## Table of net spin moment per atom and density of states near the Fermi level for crystals that contain iron

Using PBEsol as implemented in FLEUR, the net spin moment per atom and density of states near the Fermi level were computed for 13 crystals that contain iron. The table summarizes these values.

```
crystal,structure,net moment per atom (μB),DOS within 0.2 eV of the Fermi level (states/eV per atom)
Fe3CoNi,R3m,1.61,1.45
Fe4N,P-43m,1.41,1.19
Mn3Fe5,Im-3m,1.64,1.18
Fe4Ni,Fmmm,1.89,1.08
FeCo3,P4/mmm,1.80,1.07
Fe2Co3Pd,P3m1,1.73,1.05
AlFe,P2_13,0.77,1.00
Fe2NiPt,Pmm2,1.55,0.89
ZrFe2,cubic Laves,0.97,0.88
Fe2Co3Ni3,Fmmm,1.48,0.84
Fe2Co,Fmmm,2.23,0.78
Fe5Co4Pt,P4/mmm,2.10,0.75
AlFe3,Cu3Au type,1.68,0.63
```

Among the crystals in the table, Fe2Co has the largest net spin moment per atom, at 2.23 μB, and AlFe the smallest, at 0.77 μB. The density of states near the Fermi level does not follow the net spin moment per atom in any evident way here. If the table is divided into the 6 crystals that contain cobalt and the others, the mean net spin moment per atom of the two groups is 1.82 μB and 1.42 μB respectively.